Calculated density of states near the Fermi level and work function for films with (110) faces

SIESTA calculations at the WC level gave the density of states near the Fermi level and work function of the 12 films with (110) faces listed here. Before these calculations, each structure was relaxed with r2SCAN.

| crystal | crystal structure | film | DOS within 0.2 eV of the Fermi level (states/eV per atom) | work function (eV) |
|---|---|---|---|---|
| PdSn4(110) | Ccce | 11.2 Å | 0.4 | 4.042 |
| SrCu2Sb2(110) | P4/nmm | 4.5 Å | 0.4 | 3.759 |
| ZrTiNbN3(110) | I4mm | 8.8 Å | 0.4 | 2.691 |
| In2Ge(110) | antifluorite | 11.9 Å | 0.6 | 3.975 |
| PtSi(110) | Pnma | 7.6 Å | 0.3 | 4.743 |
| AlGaNi2(110) | Heusler | 6.1 Å | 0.5 | 4.676 |
| TiTaRu2(110) | P4/mmm | 4.3 Å | 0.8 | 4.176 |
| YHg(110) | CsCl type | 15.6 Å | 1.2 | 2.781 |
| V3GeN(110) | Cmcm | 11.5 Å | 0.8 | 3.418 |
| NbWGe4(110) | C2/m | 12.4 Å | 0.5 | 4.746 |
| VRh8(110) | I4/mmm | 11.3 Å | 1.4 | 4.755 |
| PdAsSe(110) | P2_13 | 8.6 Å | 0.4 | 5.109 |

Knowing the work function of a crystal in this table says little about its density of states near the Fermi level. PtSi(110) (4.743 eV) and VRh8(110) (4.755 eV) nearly match in work function. In density of states near the Fermi level they differ clearly, 0.3 states/eV per atom against 1.4 states/eV per atom.